### Worked example: mean nearest-neighbour distance, bulk modulus, band gap and Debye temperature of crystals that contain hafnium

This table gives calculated values of mean nearest-neighbour distance, bulk modulus, band gap and Debye temperature for 8 crystals that contain hafnium. The calculations were done with r2SCAN+D3(BJ)-ATM in the unnamed plane-wave code.

```
crystal    structure  mean nearest-neighbour distance (Å)  bulk modulus (GPa)  band gap (eV)  elastic Debye temperature (K)
ZrHfO4          Pmmn                               2.0659               200.3            4.8                            434
KLaHf2O6      P4/mmm                               2.2062               180.6            4.0                            500
SrCaHf2O6       Cmmm                               2.1614               168.7            4.3                            533
ZrHf3N4         Cmmm                               2.2499               280.8            0.0                            536
ZrHfO4          Cmmm                               2.0888               222.8            4.2                            537
Hf3MoN4         Cmmm                               2.2098               290.5            0.0                            540
Hf3TiN4         Cmmm                               2.2208               280.2            0.0                            565
HfSi3O8         P2/m                               1.8078               290.0            2.3                            863
```

The Debye temperature and the bulk modulus tend to rise together in this table, although not without exception. Compare SrCaHf2O6 with ZrHfO4 (Pmmn). Although SrCaHf2O6 has the higher Debye temperature of the two (533 K and 434 K), its bulk modulus of 168.7 GPa is lower than the 200.3 GPa of ZrHfO4 (Pmmn).

The highest Debye temperature in this table is that of HfSi3O8, 863 K, while the lowest is that of ZrHfO4 (Pmmn), 434 K. The Debye temperature of SrCaHf2O6 is 533 K, very close to the 540 K of Hf3MoN4. Their bulk modulus, on the other hand, is quite different, at 168.7 GPa and 290.5 GPa.